Here are 12 point defects in crystals that contain tantalum with their defect formation energy and density of states near the Fermi level. Every value was computed with r2SCAN, and the runs were done in VASP.

| crystal | crystal structure | defect | defect formation energy (eV) | DOS within 0.4 eV of the Fermi level (states/eV per atom) |
|---|---|---|---|---|
| TaNbP2 | Imm2 | Nb-on-Ta antisite, cell of 32 atoms | -0.18 | 0.244 |
| Ta2Cu3Ag | P3m1 | Cu-on-Ag antisite, cell of 24 atoms | -0.06 | 0.542 |
| Ta2SiGe | Pmm2 | Ta-on-Ge antisite, cell of 32 atoms | 0.40 | 0.402 |
| TaWN2 | Pmm2 | Ta vacancy (site 2 of 2), cell of 23 atoms | 0.60 | 0.265 |
| ZrTaC2 | R-3m | Ta-on-Zr antisite, cell of 28 atoms | 0.96 | 0.270 |
| Ta3B4 | Immm | B vacancy (9-fold site), cell of 34 atoms | 1.51 | 0.234 |
| Ta4N5 | I4/m | Ta vacancy, cell of 35 atoms | 1.96 | 0.155 |
| TiTaCN | R3m | Ta vacancy, cell of 27 atoms | 2.47 | 0.259 |
| TaC | P6_3mc | Ta vacancy (site 2 of 2), cell of 31 atoms | 4.08 | 0.354 |
| TaW6Mo | R-3m | Mo vacancy, cell of 31 atoms | 4.25 | 0.470 |
| TaNbC2 | P-6 | Ta vacancy (site 1 of 3), cell of 35 atoms | 6.27 | 0.296 |
| Zr3Ta2C5 | R-3m | Zr vacancy (site 2 of 2), cell of 29 atoms | 6.37 | 0.180 |

In this table, the defect formation energy and the density of states near the Fermi level show no clear relation to each other. The mean density of states near the Fermi level is 0.226 states/eV per atom among the 3 crystals that contain nitrogen and 0.332 states/eV per atom among the rest. Among these crystals, the Cu-on-Ag antisite in Ta2Cu3Ag has the highest density of states near the Fermi level, at 0.542 states/eV per atom, while the Ta vacancy in Ta4N5 has the lowest density of states near the Fermi level, at 0.155 states/eV per atom.